Table of gap between filled and empty levels and maximum atomic spin moment for point defects in crystals that contain indium

Below are 7 point defects in crystals that contain indium with their gap between filled and empty levels and maximum atomic spin moment. All values were calculated with r2SCAN+D3(BJ) using the unnamed code.

| crystal | crystal structure | defect | gap between filled and empty levels (eV) | max. spin moment of an atom (μB) |
|---|---|---|---|---|
| GaInO3 | R3c | 25% Zn | 0.00 | 0.2 |
| InSb | zinc blende | Ta-doped, cell of 32 atoms | 0.12 | 1.2 |
| Sc2GaIn2N5 | Cm | C-doped, cell of 30 atoms | 0.28 | 0.4 |
| InSe | R3m | V-doped, cell of 28 atoms | 0.33 | 3.2 |
| In2S3 | R-3c | As-doped, cell of 30 atoms | 0.20 | 0.4 |
| MgInAg2F7 | Imma | Hg-doped, cell of 44 atoms | 0.00 | 0.3 |
| GaIn3Se3S | P3m1 | In-on-Se antisite (site 3 of 3), cell of 32 atoms | 0.00 | 0.1 |

The gap between filled and empty levels and the maximum atomic spin moment mostly move together, so a larger gap between filled and empty levels usually means a larger maximum atomic spin moment. C-doped Sc2GaIn2N5 doesn't follow this tendency: its gap between filled and empty levels is larger than that of Ta-doped InSb (0.28 eV against 0.12 eV), yet its maximum atomic spin moment is smaller (0.4 μB against 1.2 μB).